The table lists the distance to the site's neighbours and change in volume per atom of 19 point defects in crystals that contain indium, calculated with MACE-MPA-0 in MACE 0.3.16.

```json
[
  {"crystal": "In2AsP", "crystal structure": "R-3m", "defect": "25% Si", "mean distance to neighbours (Å)": 2.8408, "change in volume (%)": -0.25},
  {"crystal": "Sc2Al3InN6", "crystal structure": "P31m", "defect": "O-doped, cell of 36 atoms", "mean distance to neighbours (Å)": 2.1214, "change in volume (%)": 0.57},
  {"crystal": "In2Cu2SeS3", "crystal structure": "C2", "defect": "Cl-doped, cell of 32 atoms", "mean distance to neighbours (Å)": 2.8383, "change in volume (%)": 1.68},
  {"crystal": "InBO3", "crystal structure": "R-3c", "defect": "4.17% N", "mean distance to neighbours (Å)": 1.4077, "change in volume (%)": 0.48},
  {"crystal": "YIn3N4", "crystal structure": "Pmmm", "defect": "8.33% Pb", "mean distance to neighbours (Å)": 2.4391, "change in volume (%)": 1.73},
  {"crystal": "Sc3InN", "crystal structure": "Pm-3m", "defect": "P-doped, cell of 40 atoms", "mean distance to neighbours (Å)": 2.4118, "change in volume (%)": 3.79},
  {"crystal": "Ga3In2As5", "crystal structure": "Cm", "defect": "16.7% Ge", "mean distance to neighbours (Å)": 2.5385, "change in volume (%)": -1.19},
  {"crystal": "In4CN3", "crystal structure": "Pm-3m", "defect": "P-doped, cell of 32 atoms", "mean distance to neighbours (Å)": 2.5164, "change in volume (%)": 3.29},
  {"crystal": "In3Sb2As", "crystal structure": "Imm2", "defect": "16.7% Zn", "mean distance to neighbours (Å)": 2.6153, "change in volume (%)": -4.01},
  {"crystal": "TiInF4", "crystal structure": "P-43m", "defect": "Pb-doped, cell of 24 atoms", "mean distance to neighbours (Å)": 3.2793, "change in volume (%)": 11.57},
  {"crystal": "SrInSn", "crystal structure": "P6_3/mmc", "defect": "25% Hg", "mean distance to neighbours (Å)": 3.1328, "change in volume (%)": -0.15},
  {"crystal": "InAs", "crystal structure": "zinc blende", "defect": "6.25% Ge", "mean distance to neighbours (Å)": 2.6307, "change in volume (%)": 0.08},
  {"crystal": "GaIn5N6", "crystal structure": "P3m1", "defect": "Zn-doped, cell of 36 atoms", "mean distance to neighbours (Å)": 2.0882, "change in volume (%)": -1.11},
  {"crystal": "Al3InN4", "crystal structure": "P3m1", "defect": "Ge-doped, cell of 32 atoms", "mean distance to neighbours (Å)": 1.9224, "change in volume (%)": 0.89},
  {"crystal": "AlGa3In2As6", "crystal structure": "P3m1", "defect": "11.1% Si", "mean distance to neighbours (Å)": 2.4489, "change in volume (%)": -0.65},
  {"crystal": "Ba10Al10InBi", "crystal structure": "Pmm2", "defect": "10% Y", "mean distance to neighbours (Å)": 3.9408, "change in volume (%)": -1.62},
  {"crystal": "Al2Ga3InN6", "crystal structure": "Cm", "defect": "25% Mn", "mean distance to neighbours (Å)": 2.0315, "change in volume (%)": 1.37},
  {"crystal": "Al6InAs2P5", "crystal structure": "Imm2", "defect": "10% Ge", "mean distance to neighbours (Å)": 2.4763, "change in volume (%)": 1.45},
  {"crystal": "In3AsP2", "crystal structure": "P-3m1", "defect": "16.7% Cd", "mean distance to neighbours (Å)": 2.7966, "change in volume (%)": -0.46}
]
```

The change in volume per atom shows no clear dependence on the distance to the site's neighbours in these data. Of these crystals, Pb-doped TiInF4 has the largest change in volume per atom, at 11.57 %, and In3Sb2As with 16.7% Zn the smallest change in volume per atom, at -4.01 %.